The table lists the bulk modulus, heat capacity at 300 K and refractive index of 6 crystals that contain hafnium, as calculated with PBEsol in VASP.

```
crystal  structure  bulk modulus (GPa)  isobaric heat capacity at 300 K (J/(K·mol of atoms))  long-wavelength refractive index
HfSiO4    I4_1/amd              234.86                                                  16.8                              1.99
HfO2      P4_2/nmc              207.36                                                  19.4                              2.27
ZrHf3O8      I-42m              202.44                                                  19.4                              2.29
ZrHfO4      I4_1/a              198.21                                                  19.3                              2.32
Zr3HfO8      I-42m              194.49                                                  19.4                              2.34
HfSiC2        P3m1              175.44                                                  17.1                              3.46
```

The order of the crystals by bulk modulus is the exact reverse of their order by refractive index. HfSiC2 shows the highest refractive index of the table and HfSiO4 the lowest.